Calculated maximum atomic orbital moment and net spin moment per atom of crystals of three elements

This table gives the maximum atomic orbital moment and net spin moment per atom for 9 crystals of three elements. The values come from calculations with LDA+SOC, done in VASP. All structures had first been relaxed with r2SCAN. The mean atomic mass in the table was not calculated. It is taken from the formula.

```
crystal,structure,max. orbital moment of an atom (μB),net moment per atom (μB),mean atomic mass (u)
Fe2CoPt5,I4/mmm,0.09,1.2,143.3
Fe2NiPt5,I4/mmm,0.08,1.1,143.2
Fe2NiSe4,C2/m,0.08,0.5,69.5
Mn6AlNi,Pm-3,0.05,1.8,51.9
Mn3WO6,R-3,0.03,1.5,44.5
Mn2SiGe,P2_1,0.03,0.5,52.6
Mn3MoO6,R-3,0.02,1.5,35.7
SrRuO3,I4/mcm,0.01,0.3,47.3
Mn3TeO6,R-3,0.00,1.5,38.8
```

The mean atomic mass and the maximum atomic orbital moment tend to rise together. Where the mean atomic mass is higher, the maximum atomic orbital moment is mostly larger too. The tendency fails for Mn2SiGe and Mn6AlNi. Of the two, Mn2SiGe has the higher mean atomic mass, with 52.6 u against 51.9 u. But the maximum atomic orbital moment of Mn2SiGe is smaller: 0.03 μB against 0.05 μB. The maximum atomic orbital moment is largest for Fe2CoPt5, with 0.09 μB. It is smallest for Mn3TeO6, with 0.00 μB.